## Computed volume per atom and minimum optical phonon frequency of crystals of space group P6_3/mmc

Here we turn to 10 crystals of space group P6_3/mmc. Their volume per atom and minimum optical phonon frequency, as listed in the table, come from calculations with PBEsol performed in the unnamed code. Strictly speaking, the mean atomic mass is not an outcome of the calculations but a consequence of the composition given by the formula.

\begin{tabular}{lrrr}
\hline
crystal & volume per atom (Å³) & mean atomic mass (u) & min. optical phonon at Γ (cm⁻¹) \\
\hline
LuAlO3 & 11.3 & 50 & 79.62 \\
CaCuAs & 19.3 & 60 & 83.07 \\
Nb4SiC3 & 12.3 & 54 & 65.39 \\
MoN & 9.8 & 55 & 115.96 \\
Ir2CS & 12.6 & 107 & -269.29 \\
V4SiC3 & 9.9 & 33 & 76.63 \\
Ta4SiC3 & 12.2 & 98 & 51.65 \\
KTaO2 & 12.4 & 63 & 54.29 \\
MgWN2 & 9.6 & 59 & 91.15 \\
InSiPb & 23.9 & 117 & 14.91 \\
\hline
\end{tabular}

The minimum optical phonon frequency ranges from -269.29 cm⁻¹ for Ir2CS to 115.96 cm⁻¹ for MoN. Broadly speaking, volume per atom and minimum optical phonon frequency move in opposite directions: the crystals whose volume per atom is larger mostly show a lower minimum optical phonon frequency. The tendency is not without exceptions. Thus CaCuAs has a larger volume per atom than Ta4SiC3 (19.3 Å³ against 12.2 Å³), yet its minimum optical phonon frequency is higher: 83.07 cm⁻¹ compared with 51.65 cm⁻¹.

When a phonon frequency in the table is negative, it stands for an imaginary frequency. The structure in question is then not stable in this form.